The table gives outward shift of the neighbours and maximum shift of a host atom for 15 point defects in crystals that contain oxygen, calculated with LDA in GPAW 26.7.0.

<table>
<tr><th>crystal</th><th>crystal structure</th><th>defect</th><th>mean outward shift of neighbours (Å)</th><th>max. shift of a host atom (Å)</th></tr>
<tr><td>NaAlH2CO5</td><td>Imma</td><td>C vacancy, cell of 39 atoms</td><td>-0.4</td><td>1.40</td></tr>
<tr><td>SiGeSn2O8</td><td>Immm</td><td>Ge-on-Sn antisite, cell of 24 atoms</td><td>-0.1</td><td>0.11</td></tr>
<tr><td>Zr3NbO8</td><td>Pmm2</td><td>O vacancy (site 2 of 6), cell of 23 atoms</td><td>-0.1</td><td>0.31</td></tr>
<tr><td>Ge4SN4O</td><td>Cm</td><td>Ge vacancy (4-fold site), cell of 29 atoms</td><td>0.0</td><td>0.25</td></tr>
<tr><td>Mg2ZnO3</td><td>P-3m1</td><td>O vacancy (next to 6 Mg), +1.2% biaxial strain in the (0001) plane, cell of 23 atoms</td><td>0.0</td><td>0.02</td></tr>
<tr><td>Ba3SrTa2O9</td><td>P-3m1</td><td>O vacancy (6-fold site), cell of 29 atoms</td><td>0.0</td><td>0.18</td></tr>
<tr><td>GeO2</td><td>P4_2/mnm</td><td>Ge vacancy, cell of 23 atoms</td><td>0.1</td><td>0.08</td></tr>
<tr><td>ZrHfO4</td><td>P-4m2</td><td>Zr vacancy, −0.75% biaxial strain in the (001) plane, cell of 23 atoms</td><td>0.1</td><td>0.26</td></tr>
<tr><td>KLaTi2O6</td><td>P4/mmm</td><td>Ti vacancy, cell of 39 atoms</td><td>0.1</td><td>0.18</td></tr>
<tr><td>BaSrTi2O6</td><td>Cm</td><td>Ti vacancy (site 1 of 2), cell of 29 atoms</td><td>0.1</td><td>0.23</td></tr>
<tr><td>SiGeO4</td><td>P2_1</td><td>Ge-on-Si antisite, cell of 24 atoms</td><td>0.1</td><td>0.15</td></tr>
<tr><td>Si3GeO8</td><td>C2</td><td>Ge-on-Si antisite (site 2 of 2), cell of 24 atoms</td><td>0.1</td><td>0.15</td></tr>
<tr><td>TiNbO4</td><td>Cmmm</td><td>Ti vacancy, cell of 23 atoms</td><td>0.2</td><td>0.22</td></tr>
<tr><td>ZrNbO4</td><td>P-4m2</td><td>Nb vacancy, cell of 23 atoms</td><td>0.3</td><td>0.40</td></tr>
<tr><td>WPbO4</td><td>I4_1/a</td><td>W vacancy, cell of 23 atoms</td><td>0.9</td><td>1.06</td></tr>
</table>

There is no clear relation between the maximum shift of a host atom and the outward shift of the neighbours in this table.